## Calculated values of maximum gap near the Fermi level and change in volume per atom for a set of nitrogen-doped crystals

For this table we calculated the maximum gap near the Fermi level and change in volume per atom of 11 nitrogen-doped crystals, using r2SCAN as implemented in VASP.

```
crystal,crystal structure,defect,max. gap near the Fermi level (eV),change in volume (%)
Si3SnC4,P-43m,"N-doped, cell of 32 atoms",1.70,-0.484
MgSn2Se2S,P-3m1,"N-doped, cell of 24 atoms",0.31,-1.343
SiGe5C6,P31m,"N-doped, cell of 36 atoms",2.39,0.158
SiO2,P1,"N-doped, cell of 24 atoms",3.78,1.201
Zr3TiO8,I-42m,"N-doped, cell of 24 atoms",1.93,1.443
In4AsP3,P-43m,"N-doped, cell of 32 atoms",0.49,-3.653
Al2O3,R-3,"N-doped, cell of 40 atoms",4.25,0.676
SnC,P6_3mc,"N-doped, cell of 32 atoms",0.53,0.353
TiSn3S8,R-3m,"N-doped, cell of 24 atoms",0.82,-2.548
LiGaO2,R-3m,"N-doped, cell of 28 atoms",2.86,0.870
Al2Ga2As3P,P-4m2,"N-doped, cell of 32 atoms",0.83,-4.043
```

Among the crystals in the table, N-doped Zr3TiO8 has the largest change in volume per atom at 1.443 %, and N-doped Al2Ga2As3P has the smallest at −4.043 %. Crystals with a larger change in volume per atom tend to have a larger maximum gap near the Fermi level as well, though not in every case. One exception is N-doped MgSn2Se2S. Its change in volume per atom is larger than that of N-doped Al2Ga2As3P (−1.343 % against −4.043 %), yet its maximum gap near the Fermi level is smaller (0.31 eV against 0.83 eV). N-doped Zr3TiO8 and N-doped Al2O3 also go against the tendency: N-doped Zr3TiO8 has the larger change in volume per atom of the two (1.443 % against 0.676 %), yet its maximum gap near the Fermi level is smaller (1.93 eV against 4.25 eV). Of the crystals in the table, 4 contain oxygen. Their mean change in volume per atom is 1.048 %, while the rest average −1.651 %.